Computed values for crystals of four elements: degree of spin polarisation near the Fermi level and formation energy

The table below lists the calculated degree of spin polarisation near the Fermi level and formation energy of 6 crystals of four elements, obtained with PBEsol in SIESTA.

| crystal | structure | degree of spin polarisation (%) | formation energy (eV/atom) |
|---|---|---|---|
| LaCoAsO | P4/nmm | 17.52 | -1.88 |
| LaTiAl2O6 | P-3m1 | 83.85 | -2.97 |
| CoNiPtRu | Pmm2 | 8.97 | 0.04 |
| CoAu2Pd3Sn2 | Pmm2 | 41.24 | -0.17 |
| MnNi3PdPt3 | P4mm | 8.03 | -0.10 |
| NaVSeO | Pmm2 | 99.96 | -1.31 |

Of all entries, CoNiPtRu shows the highest formation energy, 0.04 eV/atom, and LaTiAl2O6 the lowest, -2.97 eV/atom. In this set the formation energy and the degree of spin polarisation near the Fermi level pull in opposite directions: where the formation energy is higher, the degree of spin polarisation near the Fermi level is mostly lower. Not every crystal follows this pattern. Compare CoNiPtRu and MnNi3PdPt3, whose formation energy values are 0.04 eV/atom and -0.10 eV/atom, respectively. Although the formation energy of CoNiPtRu is higher, its degree of spin polarisation near the Fermi level (8.97 %) is higher than that of MnNi3PdPt3 (8.03 %). Splitting the table helps here: the 3 crystals that contain oxygen average -2.05 eV/atom in formation energy, the remaining ones -0.08 eV/atom. Not all of these crystals need be possible to make, and calculations of this kind cannot settle the question. Some exist only on paper.